Below are the mean nearest-neighbour distance and shear modulus of 10 crystals that contain cadmium. These were computed, not measured. We used PET-OMat-S+D3(BJ) as run in UPET 0.3.1.

| crystal | mean nearest-neighbour distance (Å) | shear modulus (GPa) |
|---|---|---|
| Cd2HgCl6 (C2/m) | 2.661 | 8.28 |
| ZnCdCl4 (C2/m) | 2.513 | 10.13 |
| Cd2TeSe (R3m) | 2.696 | 11.74 |
| Cd4HgTe2Se3 (Cm) | 2.689 | 12.47 |
| Cd3HgSe3S (R3m) | 2.594 | 13.81 |
| Cd4TeSeS2 (I-4) | 2.594 | 13.89 |
| CdO (zinc blende) | 2.214 | 16.76 |
| Al3GaCd2Se8 (C2) | 2.444 | 20.66 |
| Cd2Ge2AsP3 (C2) | 2.400 | 33.53 |
| MgCdGe2P4 (I-4) | 2.381 | 34.19 |

The mean nearest-neighbour distance ranged from 2.214 Å for CdO to 2.696 Å for Cd2TeSe. A higher shear modulus generally went with a smaller mean nearest-neighbour distance. This was a tendency, not a strict rule. An exception appeared with Cd2TeSe. Its shear modulus of 11.74 GPa exceeded the 8.28 GPa of Cd2HgCl6. Its mean nearest-neighbour distance of 2.696 Å was nonetheless larger than that of Cd2HgCl6, which was 2.661 Å.